**Table of density of states near the Fermi level and change in volume per atom for point defects in crystals that contain titanium**

Calculated density of states near the Fermi level and change in volume per atom for 9 point defects in crystals that contain titanium. Method PBEsol, program VASP.

| crystal | crystal structure | defect | DOS within 0.4 eV of the Fermi level (states/eV per atom) | change in volume (%) |
|---|---|---|---|---|
| Ti | hcp | 4.17% Hf | 1.2 | 1.2 |
| TiTaW2 | Pmmm | Hf-doped, cell of 32 atoms | 1.1 | 0.5 |
| Ti3NbSi2Ge2 | Pmmm | 25% Al | 0.6 | -0.8 |
| Ti2Al9W | P4/mmm | Ga-doped, cell of 24 atoms | 0.6 | -0.2 |
| HfTi3N2 | Pmn2_1 | 12.5% C | 0.5 | 0.8 |
| TiNbAl6 | C2/m | 16.7% Zn | 0.4 | -1.0 |
| ZrTiN2 | R-3m | Mo-doped, cell of 28 atoms | 0.4 | 0.2 |
| Ti3VC2N2 | R3m | 12.5% S | 0.4 | 3.1 |
| Ti5C2N3 | R-3m | 25% B | 0.3 | 1.2 |

Of all entries, Ti3VC2N2 with 12.5% S has the largest change in volume per atom and TiNbAl6 with 16.7% Zn the smallest (3.1 % and -1.0 %). In this set, change in volume per atom does not follow density of states near the Fermi level in any clear way. Averaged over the 4 crystals that contain nitrogen, the change in volume per atom is 1.3 %. Over the rest it is -0.1 %.